# The maximum atomic spin moment and gap between filled and empty levels of point defects in crystals that contain germanium from calculations

In this section we compare 14 point defects in crystals that contain germanium. With r2SCAN in VASP 6.6.1, we calculate their maximum atomic spin moment and gap between filled and empty levels, which the table lists. The crystal structures come from an earlier relaxation with PBEsol.

```
crystal     crystal structure                                      defect  max. spin moment of an atom (μB)  gap between filled and empty levels (eV)
Rb2GeSe3                 C2/m                                     16.7% I                             0.211                                     0.142
Sr2GeO4                  Ama2                   F-doped, cell of 42 atoms                             0.228                                     1.295
HfSiGe2O8                Cmmm                Ge vacancy, cell of 23 atoms                             0.599                                     0.000
Si3GeO8                  P2/m                                     6.25% P                             0.362                                     0.894
GeC3O8                     C2                   B-doped, cell of 24 atoms                             0.141                                     0.019
HfSiGeSnO8               Imm2                  Bi-doped, cell of 48 atoms                             0.151                                     0.000
SiGeO4                   Pmmm                                      25% Fe                             1.683                                     0.963
HfZn2GeO6                  R3                Hf vacancy, cell of 39 atoms                             0.378                                     0.000
GeAsSe                      –                               25% Ga, sheet                             0.109                                     0.058
Hf2SiGeO8               I-4m2                                     12.5% N                             0.572                                     1.072
SiGeN2O                  P2_1                                       25% F                             0.348                                     1.126
Si3Ge3N8                   R3  N vacancy (next to 3 Si), cell of 27 atoms                             0.106                                     0.000
Si2GeN4                    Pm  Ge vacancy (site 1 of 2), cell of 27 atoms                             0.759                                     0.016
HfGeO4                   Cmmm                Hf vacancy, cell of 23 atoms                             0.692                                     0.000
```

Sorting the crystals by gap between filled and empty levels does not bring the maximum atomic spin moment into any clear order.